## The maximum shift of a host atom, maximum gap near the Fermi level and defect formation energy of point defects in crystals that contain nitrogen

The 17 point defects in crystals that contain nitrogen in the table below are compared by their maximum shift of a host atom, maximum gap near the Fermi level and defect formation energy, which were computed with VASP 6.6.1 at the PBE level.

```
crystal      crystal structure                                               defect  max. shift of a host atom (Å)  max. gap near the Fermi level (eV)  defect formation energy (eV)
Al3InN4                     Pm                  Al-on-In antisite, cell of 32 atoms                           0.21                               2.337                        -3.413
Al2Ga3InN6                P3m1    Al-on-Ga antisite (site 1 of 3), cell of 36 atoms                           0.06                               1.034                        -1.828
Al3Ga2In3N8               P3m1    Ga-on-In antisite (site 1 of 3), cell of 48 atoms                           0.18                               0.469                        -1.580
Li16Nb2N8O                 R-3                     O interstitial, cell of 28 atoms                           0.60                               2.884                        -0.542
Si4GeSnN8                   Pm            N vacancy (site 1 of 8), cell of 27 atoms                           0.61                               0.851                         1.889
AgNO3                      R3c                          N vacancy, cell of 39 atoms                           1.32                               0.646                         2.242
Si3Ge3N8                    Pm            N vacancy (site 6 of 8), cell of 27 atoms                           0.85                               1.230                         2.933
ScAl2InN4                   Pm                    Sc interstitial, cell of 33 atoms                           0.87                               1.057                         3.063
AlGa2N3                   P3m1            N vacancy (site 5 of 6), cell of 35 atoms                           0.09                               2.295                         3.576
ScAlInN3                  P3m1                         In vacancy, cell of 23 atoms                           0.12                               1.660                         3.865
ZnSiN2                     R3m  N vacancy (next to 3 Si and 1 Zn), cell of 27 atoms                           0.24                               0.623                         4.471
MgGeN2                    R-3m                         Mg vacancy, cell of 27 atoms                           0.07                               2.358                         4.947
BC2N                      Pmm2    C vacancy (next to 2 B and 2 C), cell of 31 atoms                           0.12                               0.540                         5.364
SiGe5N8                  F-43m           Ge vacancy (4-fold site), cell of 27 atoms                           0.24                               1.586                         7.808
Sc5InN6                   P2/m           Sc vacancy (site 1 of 3), cell of 23 atoms                           0.14                               1.124                         9.202
ScAlN2                    P3m1           Sc vacancy (site 4 of 4), cell of 47 atoms                           0.22                               1.855                         9.505
Si2N2O                  Cmc2_1                         Si vacancy, cell of 29 atoms                           0.31                               4.182                        12.572
```

Of all the crystals in the table, the N vacancy in AgNO3 has the largest maximum shift of a host atom at 1.32 Å, while the Al-on-Ga antisite in Al2Ga3InN6 has the smallest maximum shift of a host atom at 0.06 Å. For these crystals, the maximum shift of a host atom and the maximum gap near the Fermi level vary without any clear connection to each other. A useful comparison is between the O interstitial in Li16Nb2N8O and the N vacancy in Si4GeSnN8: their maximum shift of a host atom is very similar at 0.60 Å and 0.61 Å, while their maximum gap near the Fermi level is clearly different at 2.884 eV and 0.851 eV.